**Calculated volume per atom, minimum direct gap and effective hole mass for crystals that contain scandium**

We run r2SCAN calculations in the unnamed plane-wave code on 9 crystals that contain scandium and collect their volume per atom, minimum direct gap and effective hole mass in the table below.

```
crystal	volume per atom (Å³)	minimum direct gap (eV)	hole mass (mₑ)
ScAl3N4 (Pm-3m)	9.191	2.58	0.44
Li2ScInO4 (I-4m2)	10.530	4.10	0.86
Sc4AlGaN6 (C2)	10.567	1.89	0.48
YScV2O8 (I-4)	11.104	2.94	1.98
YScGaN3 (Imm2)	11.954	2.01	0.51
Y3Sc2AlN6 (C2/m)	12.626	0.70	0.40
La2Sc2Ga2InN7 (Imm2)	13.130	0.85	0.79
Y6ScAlN8 (C2/m)	13.478	0.94	0.40
Sc2GeTe (I-42d)	32.014	0.72	0.93
```

Of all these crystals, ScAl3N4 shows the smallest volume per atom at 9.191 Å³, while Sc2GeTe reaches 32.014 Å³, the largest volume per atom here. If we compare any two crystals, the one with the larger volume per atom most often has the smaller minimum direct gap. Y6ScAlN8 breaks this: its volume per atom is 13.478 Å³ against 12.626 Å³ for Y3Sc2AlN6, so it has the larger volume per atom, yet its minimum direct gap of 0.94 eV is larger than the 0.70 eV of Y3Sc2AlN6. If we split the table, the 6 crystals that contain nitrogen average 11.824 Å³ in volume per atom, while the rest average 17.883 Å³. Compare Li2ScInO4 and Sc4AlGaN6. Their volume per atom is nearly equal (10.530 Å³ and 10.567 Å³), while their minimum direct gap is clearly apart (4.10 eV and 1.89 eV).